Computed values of lattice parameter a and bulk modulus for crystals of space group P-43m that contain sulfur

The table below lists the lattice parameter a and bulk modulus of 7 crystals of space group P-43m that contain sulfur, as calculated with LDA in SIESTA.

<table>
<tr><th>crystal</th><th>a (Å)</th><th>bulk modulus (GPa)</th></tr>
<tr><td>TaAu3S4</td><td>5.825</td><td>42.55</td></tr>
<tr><td>Li3TaS4</td><td>5.915</td><td>11.10</td></tr>
<tr><td>Zn3CuS4</td><td>5.276</td><td>88.24</td></tr>
<tr><td>Na7LiS4</td><td>6.333</td><td>33.62</td></tr>
<tr><td>ZnCu3S4</td><td>5.163</td><td>96.56</td></tr>
<tr><td>ZnCd3S4</td><td>5.628</td><td>72.81</td></tr>
<tr><td>Tl4SnS4</td><td>6.279</td><td>39.68</td></tr>
</table>

Crystals with a higher bulk modulus are generally found to have a smaller lattice parameter a, although the trend is not followed in every case. If Na7LiS4 is compared with Li3TaS4, the tendency is seen to be reversed. The bulk modulus of Na7LiS4 (33.62 GPa) is higher than that of Li3TaS4 (11.10 GPa), whereas its lattice parameter a (6.333 Å) is larger than that of Li3TaS4 (5.915 Å). For the 3 crystals that contain zinc, the lattice parameter a averages 5.356 Å. The remaining crystals average 6.088 Å.